For 16 crystals that contain caesium I calculated the band gaps with HSE06, running the calculations in the unnamed code. The results are in the table that follows. The geometries were fixed in advance by a relaxation with PBEsol, and these calculations used them as they were. Unlike the other columns, the mean atomic mass follows from the formula alone.

| crystal | structure | mean atomic mass (u) | band gap (eV) |
|---|---|---|---|
| CsCuH2O2 | C2 | 38.4 | 4.12 |
| Cs4TiGeCl12 | R-3m | 59.9 | 3.67 |
| Cs2TaNbO6 | P4/mmm | 63.6 | 2.47 |
| Cs2NaCuO2 | C2/m | 64.1 | 2.44 |
| Cs2CuBiCl6 | Fm-3m | 75.1 | 2.13 |
| Cs2CuAgO2 | C2/m | 78.2 | 2.35 |
| CsNaSe | P4/nmm | 78.3 | 2.26 |
| Cs2PbO3 | Cmcm | 86.8 | 2.90 |
| Cs2NbCuSe4 | Fddd | 92.3 | 2.56 |
| Cs2PbS3 | Cmcm | 94.9 | 1.28 |
| Cs2Pb2Br3Cl3 | Pmmm | 102.6 | 2.20 |
| Cs2LiSbI6 | Fm-3m | 115.6 | 2.23 |
| CsPbBr3 | cubic perovskite | 116.0 | 2.09 |
| Cs2Pb2I3Cl3 | Pmmm | 116.7 | 1.94 |
| CsSnI3 | cubic perovskite | 126.5 | 0.34 |
| CsPbI3 | cubic perovskite | 144.2 | 1.67 |

A larger band gap usually goes with a lower mean atomic mass here. Cs2NbCuSe4 and Cs2CuBiCl6 go against this: with 2.56 eV against 2.13 eV, Cs2NbCuSe4 has the larger band gap, while its mean atomic mass (92.3 u) is higher than that of Cs2CuBiCl6 (75.1 u). The band gap ranges from 0.34 eV for CsSnI3 to 4.12 eV for CsCuH2O2.